**Table of point defects in crystals that contain lithium with their computed change in volume per atom and distance to the site's neighbours**

Let's start with the table. It holds the change in volume per atom and distance to the site's neighbours of 9 point defects in crystals that contain lithium, all computed with AM05 in SIESTA.

```
crystal,crystal structure,defect,change in volume (%),mean distance to neighbours (Å)
Li2ZnCdP2,R3m,"Al-doped, +2% biaxial strain in the (0001) plane, cell of 24 atoms",0.07,2.490
LiCuAu,Imma,8.33% Al,-0.35,3.025
Ba2LiOsO6,Fm-3m,4.17% S,3.42,2.259
Li2CdPd,Heusler,25% In,0.04,2.701
LiFeP,P4/nmm,25% Sb,7.92,2.487
LiBr,rock salt,"Cl-doped, cell of 32 atoms",-1.04,2.662
Li4Zn4As3P,P-43m,"Cu-doped, cell of 24 atoms",-1.67,2.494
Li3CrO4,Pmn2_1,12.5% F,0.77,1.918
LiAg3O2,Ibam,"Zn-doped, cell of 24 atoms",2.13,2.009
```

If you sort by distance to the site's neighbours, the change in volume per atom tends to drop as you go along. It is a tendency, not a strict rule. Not every pair fits. For LiFeP with 25% Sb the distance to the site's neighbours is 2.487 Å and for Li3CrO4 with 12.5% F it is 1.918 Å, so LiFeP with 25% Sb is ahead there. Its change in volume per atom, however, is larger: 7.92 % for LiFeP with 25% Sb, 0.77 % for Li3CrO4 with 12.5% F. For Al-doped Li2ZnCdP2 and LiFeP with 25% Sb the distance to the site's neighbours is almost equal, 2.490 Å versus 2.487 Å. The change in volume per atom is not: 0.07 % versus 7.92 %. Of all the crystals here, LiFeP with 25% Sb has the largest change in volume per atom, at 7.92 %, and Cu-doped Li4Zn4As3P has the smallest, at -1.67 %.